The table lists electron affinity and band gap for 14 films with (110) faces, all computed with LDA in PySCF. The crystal structures used here were relaxed with PBEsol first.

```
crystal       crystal structure                    film  electron affinity (eV)  band gap (eV)
PbTe(110)             rock salt                  11.4 Å                    4.55            0.2
Cd2SeS(110)                   –   8 Å, S at the surface                    5.21            0.3
Hg2TeSe(110)                  –  9 Å, Te at the surface                    4.42            0.5
HgSe(110)                     –  9 Å, Se at the surface                    4.83            0.6
Hg2SeS(110)                   –   9 Å, S at the surface                    5.07            0.6
Pb2TeS(110)              P4/mmm                   6.3 Å                    3.81            0.7
In3As2P(110)             C222_1                  17.1 Å                    4.20            0.8
InAs(110)           zinc blende                   8.6 Å                    4.20            0.8
GaP(110)            zinc blende                  11.5 Å                    4.45            1.0
SnSe(110)             rock salt                   4.2 Å                    3.95            1.1
CdSe(110)           zinc blende                   6.5 Å                    4.31            1.4
AgGaS2(110)               I-42d                   4.0 Å                    3.99            2.4
CsI(110)              rock salt                  10.8 Å                    1.98            3.4
CsCl(110)             CsCl type                   5.8 Å                    1.27            4.3
```

Crystals with a larger band gap mostly have a smaller electron affinity. Compare CdSe(110) and Pb2TeS(110): the band gap of CdSe(110) is larger (1.4 eV against 0.7 eV), while its electron affinity is larger (4.31 eV against 3.81 eV). At 4.3 eV, the band gap of CsCl(110) is the largest here. The band gap of PbTe(110), 0.2 eV, is the smallest.